Crystals of space group P4/mmm and their density and volume per atom

The table holds 9 crystals of space group P4/mmm. It lists their density and volume per atom. VASP was used to compute these with LDA. The mean atomic mass is a property of the formula. The calculations do not produce it.

```
crystal  density (g/cm³)  volume per atom (Å³)  mean atomic mass (u)
AsTe                 7.6                 22.12                101.26
Zr3Ag                8.0                 19.89                 95.39
Ta2S                11.8                 18.45                131.32
TiHg                11.8                 17.41                124.23
HgPt                19.4                 16.92                197.84
CdPt                15.9                 16.09                153.75
ZnPt                15.8                 13.67                130.23
TiNi                 7.1                 12.52                 53.28
B                    2.2                  8.18                 10.81
```

The mean atomic mass mostly grows with the density. A few crystals may break this pattern. Compare Zr3Ag with AsTe. The density is higher for Zr3Ag, at 8.0 g/cm³ against 7.6 g/cm³. The mean atomic mass of Zr3Ag, 95.39 u, is nevertheless lower than that of AsTe, 101.26 u. Compare AsTe with Zr3Ag. Each atom of AsTe occupies 22.12 Å³. Each atom of Zr3Ag occupies 19.89 Å³. This difference more than makes up for the heavier atoms of AsTe. It is the reason AsTe is less dense. The mean density is 17.0 g/cm³ for the 3 crystals that contain platinum. It is 8.1 g/cm³ for the others. LDA usually gives volumes slightly smaller than measured. Its densities are therefore slightly too high.